# Work function, density of states near the Fermi level and mean nearest-neighbour distance of films with (101) faces

We calculated the work function, density of states near the Fermi level and mean nearest-neighbour distance of 6 films with (101) faces with PBE, using SIESTA 5.4.2, and collected the results in the table below.

<table>
<tr><th>crystal</th><th>crystal structure</th><th>film</th><th>work function (eV)</th><th>DOS within 0.2 eV of the Fermi level (states/eV per atom)</th><th>mean nearest-neighbour distance (Å)</th></tr>
<tr><td>TlNi2SeS(101)</td><td>–</td><td>7 Å, Se at the surface</td><td>4.389</td><td>1.21</td><td>2.4045</td></tr>
<tr><td>FeNi2Pt(101)</td><td>–</td><td>8 Å, Pt at the surface</td><td>5.224</td><td>0.92</td><td>2.5003</td></tr>
<tr><td>Fe3Ni5Pt2(101)</td><td>–</td><td>10 Å, Pt at the surface</td><td>5.279</td><td>0.85</td><td>2.4670</td></tr>
<tr><td>SrNi2As2(101)</td><td>I4/mmm</td><td>11.6 Å</td><td>4.353</td><td>0.70</td><td>2.5048</td></tr>
<tr><td>La2BiO2(101)</td><td>I4/mmm</td><td>7.7 Å</td><td>1.731</td><td>0.34</td><td>2.5260</td></tr>
<tr><td>Zn2Hg3(101)</td><td>–</td><td>12 Å, Zn at the surface</td><td>3.298</td><td>0.24</td><td>2.9343</td></tr>
</table>

- Of all entries, Fe3Ni5Pt2(101) has the largest work function (5.279 eV) and La2BiO2(101) the smallest work function (1.731 eV).
- Crystals with a larger work function tend to have a smaller mean nearest-neighbour distance.
- FeNi2Pt(101) and TlNi2SeS(101) go against this. FeNi2Pt(101) has the larger work function (5.224 eV against 4.389 eV), yet its mean nearest-neighbour distance is larger (2.5003 Å against 2.4045 Å).